# Density and minimum optical phonon frequency across crystals that contain nitrogen

We report density and minimum optical phonon frequency of 14 crystals that contain nitrogen, all computed with PET-OMat-S using UPET 0.3.1.

```
crystal    structure  density (g/cm³)  min. optical phonon at Γ (cm⁻¹)
HfTa3CN3        Amm2            14.40                             99.0
RuWCN          P-6m2            12.54                           −168.8
CrMo7N8           Cm             8.76                            −67.1
ZrRuN2          R-3m             8.56                             73.5
Cr7WN8          P3m1             8.05                           −102.2
HfTi3N2         Amm2             7.32                             62.3
Zr5TiN6         C2/m             6.91                            122.5
GaInN2           R3m             6.34                            106.9
GaIn3BN5         R3m             6.22                           −221.4
ZrTi2CrN4       P2/m             6.07                             70.3
TiCrN2        P4/mmm             5.74                             82.7
Ti3CN            R3m             4.81                            154.1
InB3N4         P-6m2             3.96                           −583.8
Al2PN          P-3m1             3.45                             99.9
```

No clear trend links the density to the minimum optical phonon frequency for these crystals. Imaginary phonon frequencies appear in the table with a negative sign. Their presence indicates that this form of the structure is not stable.